Here are 7 point defects in crystals that contain tellurium. For each one we give the maximum atomic spin moment and gap between filled and empty levels, calculated with HSEsol in VASP 6.6.1. We did not relax the structures with the same method. That step was done with r2SCAN.

| crystal | crystal structure | defect | max. spin moment of an atom (μB) | gap between filled and empty levels (eV) |
|---|---|---|---|---|
| Cs2MnTe2 | Ibam | Te vacancy, cell of 29 atoms | 4.529 | 1.75 |
| CrSiTe3 | – | Fe-doped, sheet, cell of 30 atoms | 3.445 | 0.84 |
| Cd2TeSe | Pmn2_1 | 12.5% Bi | 0.390 | 0.27 |
| ZnCdTe2 | R3m | Cd vacancy, cell of 27 atoms | 0.226 | 0.03 |
| Mg3Cd3Te5Se | P3m1 | Sb-doped, cell of 36 atoms | 0.216 | 0.00 |
| MgHgTeSe | R3m | Mg-on-Te antisite, cell of 28 atoms | 0.099 | 0.00 |
| GaInAg2Te4 | I-4 | Sn-doped, cell of 40 atoms | 0.088 | 0.00 |

In most cases a larger gap between filled and empty levels goes with a larger maximum atomic spin moment. Among the crystals that contain selenium, 3 in all, the mean gap between filled and empty levels is 0.09 eV. Among the others it is 0.66 eV.